### Outward shift of the neighbours and maximum shift of a host atom across point defects in crystals that contain indium, calculated values

The table below lists the outward shift of the neighbours and maximum shift of a host atom of 8 point defects in crystals that contain indium, which I calculated with GFN1-xTB in tblite.

```
crystal     crystal structure                                               defect  mean outward shift of neighbours (Å)  max. shift of a host atom (Å)
In4As3P                 I-42m                   As-on-P antisite, cell of 32 atoms                                   0.0                          0.049
In3AsP2                  Imm2                   As-on-P antisite, cell of 30 atoms                                   0.0                          0.050
Al2InAs2P                P3m1    P-on-As antisite (next to 4 Al), cell of 54 atoms                                  -0.1                          0.078
GaIn5P6                  P3m1           In vacancy (site 3 of 5), cell of 35 atoms                                  -0.1                          0.137
Ga2InAsP2                  Cm                         In vacancy, cell of 35 atoms                                  -0.2                          0.195
Ga3InO6                    Cm            O vacancy (site 4 of 6), cell of 29 atoms                                  -0.1                          0.557
GaIn2AsP2                P3m1  In vacancy (next to 3 As and 1 P), cell of 23 atoms                                  -0.8                          0.970
Al2In3AsP4                R3m           Al vacancy (site 1 of 2), cell of 29 atoms                                  -0.7                          2.084
```

The Al vacancy in Al2In3AsP4 has the largest maximum shift of a host atom in the table, at 2.084 Å, and the As-on-P antisite in In4As3P the smallest maximum shift of a host atom, at 0.049 Å. The data show an inverse link between maximum shift of a host atom and outward shift of the neighbours, although some crystals may not follow it. I find that the O vacancy in Ga3InO6 and the In vacancy in Ga2InAsP2 break the tendency. The O vacancy in Ga3InO6 has the larger maximum shift of a host atom (0.557 Å to 0.195 Å), while its outward shift of the neighbours, -0.1 Å, is larger than that of the In vacancy in Ga2InAsP2, -0.2 Å.